The following table summarises the volume per atom and formation energy obtained so far for 7 crystals that contain bromine. Every value comes from a calculation with SevenNet-l3i5, run in SevenNet.

```
crystal	volume per atom (Å³)	formation energy (eV/atom)
TiBrCl (P4/nmm)	23.191	-0.9003
Tl6Br5Cl (C2/m)	32.775	-0.9297
BeBr2 (P3_121)	26.860	-1.0716
Cs3Sb2Br9 (P-3m1)	40.964	-1.3004
Ca6As2Br3Cl3 (P-4m2)	28.890	-1.9297
K3BrCl2 (Immm)	34.335	-1.9520
KBe2BBr2O3 (R32)	18.428	-2.2721
```

The formation energy and the volume per atom do not appear to be connected in any clear way for these crystals. The highest formation energy in the table belongs to TiBrCl (−0.9003 eV/atom), and the lowest to KBe2BBr2O3 (−2.2721 eV/atom).